## Crystals of three elements: elastic constant C12, elastic constant C33 and volume per atom

Here are 8 crystals of three elements with their elastic constant C12, elastic constant C33 and volume per atom, all calculated with PET-OMat-S in UPET 0.3.1.

```
crystal             C12 (GPa)  C33 (GPa)  volume per atom (Å³)
AlGa2As3 (P3m1)          36.0      128.2                  23.7
CoPtB2 (I-4m2)          185.8      391.7                   9.4
Mg2PtPb (P6_3/mmc)      102.6      183.1                  21.0
MgMnTe2 (P-3m1)          34.2       78.6                  25.8
Nb2CrN3 (P-6m2)         139.2      690.1                  10.3
VSnN2 (R-3m)             95.1      217.6                  12.3
CrNiSb (P-62m)           61.8      117.8                  16.3
Ni2Cu2Rh (I4/mmm)       123.1      202.1                  11.9
```

The elastic constant C33 and the elastic constant C12 mostly go together. A higher elastic constant C33 usually comes with a higher elastic constant C12. Against this tendency, AlGa2As3 has a higher elastic constant C33 than CrNiSb (128.2 GPa against 117.8 GPa) and yet a lower elastic constant C12 (36.0 GPa against 61.8 GPa). The elastic constant C33 ranges from 78.6 GPa for MgMnTe2 up to 690.1 GPa for Nb2CrN3.